# Table of lattice parameter b, lattice parameter c and mean nearest-neighbour distance, crystals of space group P2/c that contain oxygen

The table lists lattice parameter b, lattice parameter c and mean nearest-neighbour distance for 16 crystals of space group P2/c that contain oxygen, calculated with PET-OMat-S in UPET. Atomic masses were taken from the formulas. They are not calculation output.

| crystal | b (Å) | mean atomic mass (u) | c (Å) | mean nearest-neighbour distance (Å) |
|---|---|---|---|---|
| HfSiO4 | 5.3404 | 45.10 | 5.425 | 1.8217 |
| DyTaO4 | 5.5272 | 67.91 | 5.340 | 1.9907 |
| YTaO4 | 5.5541 | 55.64 | 5.332 | 1.9898 |
| GdTaO4 | 5.5934 | 67.03 | 5.389 | 1.9991 |
| NdTaO4 | 5.6703 | 64.86 | 5.466 | 2.0086 |
| TaFeO4 | 5.6841 | 50.13 | 5.067 | 1.9583 |
| NiWO4 | 5.7243 | 51.09 | 5.033 | 1.9173 |
| MgWO4 | 5.7446 | 45.36 | 5.047 | 1.9186 |
| LuTaO4 | 5.7453 | 69.99 | 5.253 | 1.9834 |
| ScTaO4 | 5.7483 | 48.32 | 5.162 | 1.9699 |
| LaTaO4 | 5.7765 | 63.98 | 5.506 | 2.0166 |
| FeWO4 | 5.8022 | 50.61 | 5.091 | 1.9293 |
| ZnWO4 | 5.8028 | 52.20 | 5.041 | 1.9184 |
| MnWO4 | 5.8497 | 50.46 | 5.126 | 1.9347 |
| TaInO4 | 5.8822 | 59.96 | 5.224 | 1.9821 |
| WGeO4 | 7.1104 | 53.41 | 5.061 | 1.9017 |

The largest lattice parameter c in the table belongs to LaTaO4 (5.506 Å), the smallest to NiWO4 (5.033 Å). Crystals with a larger lattice parameter c mostly have a larger mean nearest-neighbour distance as well. The tendency does not hold for HfSiO4 and TaFeO4. Despite a larger lattice parameter c (5.425 Å against 5.067 Å), HfSiO4 has a smaller mean nearest-neighbour distance, 1.8217 Å against 1.9583 Å. Replacing one element by the next heavier one in its group raises lattice parameter c each time: ScTaO4 5.162 Å, YTaO4 5.332 Å, LaTaO4 5.506 Å.